This table holds distance to the site's neighbours and change in volume per atom of 11 point defects in crystals that contain carbon. None of it is measured. I calculated everything with PET-OMat-S in UPET 0.3.1.

| crystal | crystal structure | defect | mean distance to neighbours (Å) | change in volume (%) |
|---|---|---|---|---|
| Ti7TaC4 | R3m | Zr-doped, cell of 48 atoms | 2.2526 | 0.806 |
| SnC | P6_3mc | 25% N | 2.2006 | 1.177 |
| SiC | P6_3mc | 2.78% As | 2.2031 | 1.993 |
| Hf2Si3C5 | P3m1 | P-doped, cell of 30 atoms | 2.2648 | 3.352 |
| Si3C2 | Cm | 8.33% B | 1.6451 | -3.852 |
| Si2Ge5C | P3m1 | 20% In | 2.2100 | 4.716 |
| Zr3CN2 | P-6m2 | 16.7% Mo | 2.2087 | -3.209 |
| HfC | I4/mmm | P-doped, −0.8% biaxial strain in the (001) plane, cell of 32 atoms | 2.4379 | 1.283 |
| Ta4CN2 | I4/mmm | 25% O | 2.2766 | 0.745 |
| Si4GeC3 | Amm2 | 16.7% B | 2.0035 | 2.308 |
| TiTa7Al2C6 | P3m1 | 5.56% N | 2.2174 | -0.182 |

I find no clear relation between the distance to the site's neighbours and the change in volume per atom in this table. Crystals that contain silicon (5 of them) show a mean distance to the site's neighbours of 2.0653 Å. The others show 2.2656 Å.